### Crystals that contain sulfur and their calculated volume per atom and effective hole mass

For 9 crystals that contain sulfur, the volume per atom and effective hole mass were obtained from rVV10 calculations carried out in the unnamed code, and the results are compiled below.

```
crystal    structure  volume per atom (Å³)  hole mass (mₑ)
Ga2SeS4         C2/m                22.828            0.75
Al2Si2TeS       P2/m                24.924            0.35
SiGeS4        I4_1/a                22.017            1.00
W3Te2S4           P1                21.544            0.95
Pb2SO         Pmc2_1                25.116            0.47
AlGaS2Br2       Pmm2                23.155            0.65
H4CSN2       P-42_1m                12.367            2.20
SiGe3S8        I-42m                22.380            1.18
InS             R-3m                27.454            0.13
```

Among the crystals listed, H4CSN2 exhibits the largest effective hole mass, at 2.20 mₑ, while InS exhibits the smallest, at 0.13 mₑ. As a general tendency, crystals whose effective hole mass is larger have a smaller volume per atom. An exception is provided by SiGe3S8 and W3Te2S4: SiGe3S8 has the larger effective hole mass (1.18 mₑ against 0.95 mₑ), yet its volume per atom is larger (22.380 Å³ against 21.544 Å³).